## Calculated volume per atom and Debye temperature of crystals that contain gallium

The table lists volume per atom and Debye temperature for 12 crystals that contain gallium, calculated with PBEsol in the unnamed code.

| crystal | structure | volume per atom (Å³) | elastic Debye temperature (K) |
|---|---|---|---|
| AlGa3In2N6 | P1 | 12.41 | 541.61 |
| Ga2CdS4 | I-4 | 22.18 | 278.28 |
| Zr2GaSb3 | P-4m2 | 21.89 | 355.18 |
| AlGa2SbAs2 | P3m1 | 24.67 | 300.61 |
| YGa4N5 | C2/m | 10.48 | 578.28 |
| Sc2Ga4FeGe2 | I4/mmm | 16.69 | 355.94 |
| LaGa2Ag3O6 | C2/m | 13.79 | 325.44 |
| GaRu | CsCl type | 13.36 | 437.34 |
| GaPt3 | Cu3Au type | 14.72 | 308.15 |
| AgGaS2 | I-42d | 20.96 | 260.01 |
| Ga2SiS | I-42d | 21.32 | 368.60 |
| Al5Ga3Sb4As4 | Cm | 26.32 | 289.19 |

Of all entries, Al5Ga3Sb4As4 has the largest volume per atom, 26.32 Å³, and YGa4N5 the smallest volume per atom, 10.48 Å³. The table shows a tendency for the volume per atom to be smaller in crystals whose Debye temperature is higher.

The tendency does not hold in every case. Compare AlGa2SbAs2 and AgGaS2: the former has the higher Debye temperature (300.61 K against 260.01 K), but its volume per atom is larger (24.67 Å³ against 20.96 Å³). Mean volume per atom: 24.29 Å³ for the 3 crystals that contain antimony, 16.21 Å³ for the rest.